Values of density and lattice parameter a obtained for crystals with the cubic perovskite structure

For 12 crystals with the cubic perovskite structure, the density and lattice parameter a were calculated with LDA using VASP 6.6.1, and the results are given in the following table.

```
crystal  density (g/cm³)  a (Å)
NaTiO3             3.556   3.81
NaMoO3             4.924   3.83
BaLiF3             5.626   3.90
SrAgO3             6.428   3.98
KZnF3              4.259   3.98
KCrF3              3.717   4.04
PbZrO3             8.125   4.14
BaBiO3             8.098   4.32
NaTiS3             2.754   4.65
NaTiSe3            4.370   4.89
SrIrTe3            7.583   5.25
NaTiTe3            5.069   5.30
```

Knowing the density of a crystal in this table gave little indication of its lattice parameter a. Of the crystals in the table, PbZrO3 had the highest density, at 8.125 g/cm³, and NaTiS3 the lowest, at 2.754 g/cm³.